Net spin moment per atom, density and formation energy across a set of crystals that contain phosphorus

This section collects the net spin moment per atom, density and formation energy of 7 crystals that contain phosphorus. Every value was obtained from PBE calculations carried out in VASP.

| crystal | net moment per atom (μB) | density (g/cm³) | formation energy (eV/atom) |
|---|---|---|---|
| CoWP (Pnma) | 0.000 | 12.4 | -0.4512 |
| Mn2PI (Cm) | 0.000 | 5.4 | -0.2324 |
| CoNiPCl (P3m1) | 0.485 | 4.8 | -0.1246 |
| BaFe2P2O8 (P-1) | 0.615 | 4.4 | -2.1387 |
| V2CdP4O14 (P-1) | 0.191 | 3.6 | -2.1504 |
| V2ZnP4O14 (P-1) | 0.191 | 3.4 | -2.1309 |
| FePO4 (P3_121) | 0.833 | 2.8 | -1.8461 |

Sorting the crystals by net spin moment per atom reveals a general tendency for the density to be lower where the net spin moment per atom is larger. The trend does not hold for every pair. For BaFe2P2O8 the net spin moment per atom is 0.615 μB, larger than the 0.191 μB of V2ZnP4O14, but the density of BaFe2P2O8 is 4.4 g/cm³, which is higher than the 3.4 g/cm³ found for V2ZnP4O14. For the 4 crystals that contain oxygen, the net spin moment per atom averages 0.458 μB. The remaining entries average 0.162 μB.

Some of these crystals exist only on paper, and calculations of this kind do not reveal whether they can be made.